Below are calculated values of the formation energy and maximum atomic spin moment for 14 crystals of three elements. The method throughout was PBE, run in Quantum ESPRESSO. The column of mean atomic mass comes from the chemical formula, not from the calculations.

```
crystal	structure	formation energy (eV/atom)	mean atomic mass (u)	max. spin moment of an atom (μB)
NiCuF4	Cmmm	-1.560	33	1.620
NaFeO2	R-3m	-1.378	28	3.853
TiCrS3	R3c	-1.029	39	2.199
NbMnB2	Amm2	-0.553	42	1.951
NiMo6Se8	R-3	-0.413	84	0.484
FeNiB2	I-4m2	-0.304	34	1.144
Al3CdNi12	P4/mmm	-0.290	56	0.327
Mn5CdTe6	C2/m	-0.089	96	3.914
Co3Pt3Mo2	P-4m2	-0.035	119	0.946
FeNiIr2	P4/mmm	-0.034	125	2.806
Co10NiPd	P3m1	0.037	63	1.856
NiCuRh	P3m1	0.060	75	0.735
KCo2Hg9	P6/mmm	0.160	164	1.407
CoCuAg	P2_1/m	0.280	77	1.814
```

The largest maximum atomic spin moment in the table belongs to Mn5CdTe6 (3.914 μB), and the smallest to Al3CdNi12 (0.327 μB). Sorting by maximum atomic spin moment does not bring the formation energy into any recognisable order here. Splitting the table, the 3 crystals that contain iron average 2.601 μB in maximum atomic spin moment, and the rest average 1.568 μB.